# Films with (11-20) faces and their calculated density of states near the Fermi level and work function

I ran PBEsol calculations in SIESTA 5.4.2 for 12 films with (11-20) faces, and the table gives the resulting density of states near the Fermi level and work function. The geometries used here come from an earlier relaxation with LDA.

| crystal | crystal structure | film | DOS within 0.2 eV of the Fermi level (states/eV per atom) | work function (eV) |
|---|---|---|---|---|
| SrCuAgSi(11-20) | R3m | 4.2 Å | 0.28 | 3.2 |
| Ti2CN(11-20) | R-3m | 7.5 Å | 0.33 | 3.4 |
| NbAlN2(11-20) | P-3m1 | 7.2 Å | 0.33 | 3.6 |
| NbN(11-20) | WC type | 14.6 Å | 0.34 | 3.8 |
| SiGe2C(11-20) | R3m | 5.3 Å | 0.39 | 4.8 |
| WMo2C3(11-20) | P-6m2 | 8.6 Å | 0.41 | 4.2 |
| MnBi(11-20) | NiAs type | 6.2 Å | 0.51 | 4.0 |
| Co2NiSi6(11-20) | P-3m1 | 7.5 Å | 0.52 | 4.9 |
| HfWN2(11-20) | P-6m2 | 5.8 Å | 0.60 | 3.8 |
| Ni2PdPtSi2(11-20) | P3m1 | 3.9 Å | 0.70 | 4.6 |
| CoPt(11-20) | R-3m | 5.3 Å | 1.25 | 4.8 |
| NiPt(11-20) | R-3m | 8.0 Å | 1.65 | 4.7 |

The density of states near the Fermi level and the work function broadly rise together. Crystals with a higher density of states near the Fermi level mostly also have a larger work function. This does not hold for HfWN2(11-20) and SiGe2C(11-20). Although the density of states near the Fermi level of HfWN2(11-20) is higher (0.60 states/eV per atom compared with 0.39 states/eV per atom), its work function is smaller (3.8 eV compared with 4.8 eV).

Of the crystals listed, 3 contain platinum. Their mean density of states near the Fermi level is 1.20 states/eV per atom, while the others have a mean of 0.41 states/eV per atom. The density of states near the Fermi level ranges from 0.28 states/eV per atom for SrCuAgSi(11-20) to 1.65 states/eV per atom for NiPt(11-20).